The values below are formation energy and reflectance at 589 nm of 12 crystals that contain nickel, computed with r2SCAN as implemented in VASP.

```
crystal           formation energy (eV/atom)  reflectance at 589 nm (%)
Ta2Ni5Pd5 (Pmmm)                      -0.240                      59.56
NiIrGe2 (Pmc2_1)                      -0.327                      49.64
Co2NiCuO4 (P2/m)                      -1.095                      39.13
MnNi6Sn (P4/mmm)                      -0.162                      62.05
NiIrGe2 (P2_1/c)                      -0.331                      50.17
Ni6PtSn (P4/mmm)                      -0.098                      67.67
CoNi6Sn (P4/mmm)                      -0.043                      68.17
NiGe (Pnma)                           -0.278                      55.16
Mn2FeNiO6 (R3)                        -1.766                      32.58
V2Ni5Pd5 (Pmmm)                       -0.118                      71.80
Nb2Ni5Pd5 (Pmmm)                      -0.204                      62.59
TiNiO3 (R-3)                          -2.514                      22.49
```

The highest reflectance at 589 nm in the table belongs to V2Ni5Pd5 (71.80 %), the lowest to TiNiO3 (22.49 %). The formation energy generally follows the reflectance at 589 nm: a higher reflectance at 589 nm mostly comes with a higher formation energy. Compare NiIrGe2 (P2_1/c) and NiIrGe2 (Pmc2_1): the reflectance at 589 nm is 50.17 % for NiIrGe2 (P2_1/c) and 49.64 % for NiIrGe2 (Pmc2_1), yet the formation energy of NiIrGe2 (P2_1/c), -0.331 eV/atom, is lower than that of NiIrGe2 (Pmc2_1), -0.327 eV/atom. The mean reflectance at 589 nm is 31.40 % among the 3 crystals that contain oxygen and 60.76 % among the others.